This table covers 11 crystals of space group P-6m2. Their mean nearest-neighbour distance, band gap and formation energy were obtained from calculations with PBE+D3(BJ) in ABINIT. Unlike the other columns, the mean atomic mass derives from the formula rather than from the calculations.

\begin{tabular}{lrrrr}
\hline
crystal & mean nearest-neighbour distance (Å) & band gap (eV) & mean atomic mass (u) & formation energy (eV/atom) \\
\hline
GaInSe2 & 2.5589 & 0.370 & 86 & -0.497 \\
GaInS2 & 2.4443 & 0.968 & 62 & -0.635 \\
Al4SeS3 & 2.3462 & 1.273 & 35 & -0.856 \\
In2PN & 2.3308 & 0.000 & 69 & 0.728 \\
Ga2PN & 2.1146 & 0.000 & 46 & 0.435 \\
GaInO2 & 2.0480 & 0.000 & 54 & -1.209 \\
Ga4PN3 & 1.9807 & 0.204 & 44 & 0.335 \\
Al4PN3 & 1.9520 & 0.973 & 23 & -0.091 \\
GaBPN & 1.8500 & 0.707 & 31 & -0.073 \\
B4SbN3 & 1.7263 & 0.000 & 26 & 1.193 \\
B4AsN3 & 1.6173 & 0.343 & 20 & 0.209 \\
\hline
\end{tabular}

Among the crystals listed, GaInSe2 has the largest mean nearest-neighbour distance, at 2.5589 Å, and B4AsN3 the smallest mean nearest-neighbour distance, at 1.6173 Å. The mean nearest-neighbour distance and the mean atomic mass tend to rise together in this table.

One departure from the trend concerns Al4SeS3 and GaInO2. The mean nearest-neighbour distance is 2.3462 Å for Al4SeS3 and 2.0480 Å for GaInO2, while the mean atomic mass is 35 u and 54 u respectively, so the mean atomic mass of Al4SeS3 is lower. Replacing one element by the heavier members of its group raises the mean nearest-neighbour distance at every step: GaInO2 2.0480 Å, GaInS2 2.4443 Å, GaInSe2 2.5589 Å.